Here you will find calculated values of the formation energy and minimum optical phonon frequency for 8 crystals that contain tantalum. The calculations were done with PBEsol in VASP.

```
crystal     structure  formation energy (eV/atom)  min. optical phonon at Γ (cm⁻¹)
NaLaTa2O6       Fm-3m                     -2.8473                           -122.4
TaNbV2O10          P4                     -2.6191                             21.1
TaTl3S4         I-43m                     -0.6322                             28.5
KTaO2        P6_3/mmc                     -2.1944                             54.9
LiTaO3           Cmcm                     -2.6005                             66.2
TaAg3      Cu3Au type                      0.6319                             72.9
Ta2Al3Pt         R-3m                     -0.5971                             89.2
TaNb3P4            C2                     -1.0852                            141.0
```

Looking at the formation energy and the minimum optical phonon frequency side by side, the two tend to rise together. Not every pair follows the trend. TaTl3S4, whose formation energy is higher than that of LiTaO3 (-0.6322 eV/atom versus -2.6005 eV/atom), has a minimum optical phonon frequency of 28.5 cm⁻¹, which is lower than the 66.2 cm⁻¹ found for LiTaO3. Of all crystals in the table, TaAg3 has the highest formation energy (0.6319 eV/atom) and NaLaTa2O6 the lowest (-2.8473 eV/atom). The table follows the common convention of listing imaginary phonon frequencies as negative numbers. Any structure with one of these is not stable in its present form.